## Overview of formation energy and band gap in crystals of space group P4/nbm that contain oxygen

Calculated with PBE in GPAW 26.7.0, the formation energy and band gap of 6 crystals of space group P4/nbm that contain oxygen are collected in the table below. The mean atomic mass is not a calculated result but follows from the formula.

| crystal | formation energy (eV/atom) | band gap (eV) | mean atomic mass (u) |
|---|---|---|---|
| BaSn2PbO6 | -1.7558 | 1.18 | 68 |
| BaSrHf2O6 | -3.3070 | 3.83 | 68 |
| HfTiO4 | -3.1965 | 2.94 | 48 |
| PbCO4 | -0.7373 | 0.00 | 47 |
| SnCO4 | -0.9208 | 0.00 | 32 |
| GeCO4 | -0.6159 | 0.00 | 25 |

The table shows a tendency for a higher formation energy to go along with a smaller band gap. A mean band gap of 0.00 eV is found for the 3 crystals that contain carbon, against 2.65 eV for the others.